### Formation energy and density computed for crystals that contain carbon

VASP was used to calculate formation energy and density at the PBEsol level for 13 crystals that contain carbon, and the table reports the values obtained.

```
crystal,formation energy (eV/atom),density (g/cm³)
Lu2C2O7 (C2/m),-2.320,7.203
Zr4Hf3C2N5 (I4mm),-1.706,9.937
HfTi2CN2 (I4mm),-1.643,8.434
Ti2Nb3CN4 (Immm),-1.369,7.245
ZrNbC2 (R-3m),-0.813,7.326
Ti4C3 (R3m),-0.807,4.775
HfTa3C2 (C2/m),-0.645,14.646
LaNiC2 (Amm2),-0.303,6.821
LiInB2C2 (Imm2),0.040,3.977
LiZnC12 (P6/mmm),0.064,2.193
ZrSi2Ge2C (P3m1),0.115,5.168
Sn7C (P3m1),0.480,5.876
Si2SnC2 (Cm),0.493,4.667
```

The largest value of density is found for HfTa3C2, the smallest for LiZnC12. The two values are 14.646 g/cm³ and 2.193 g/cm³. On the whole, density decreases as formation energy increases. Entries with a higher formation energy mostly show a lower density. HfTa3C2 and Lu2C2O7 deviate from this tendency. HfTa3C2 has the higher formation energy of the two (−0.645 eV/atom against −2.320 eV/atom), yet its density is higher than that of Lu2C2O7 (14.646 g/cm³ against 7.203 g/cm³). Sn7C and LiInB2C2 also run counter to the tendency. Of the two, Sn7C has the higher formation energy (0.480 eV/atom versus 0.040 eV/atom), while its density is higher (5.876 g/cm³ versus 3.977 g/cm³). The 3 crystals that contain hafnium have a mean density of 11.006 g/cm³. The others have a mean of 5.525 g/cm³. Calculations of this kind do not show whether all of these crystals can be made. Some of them exist only on paper.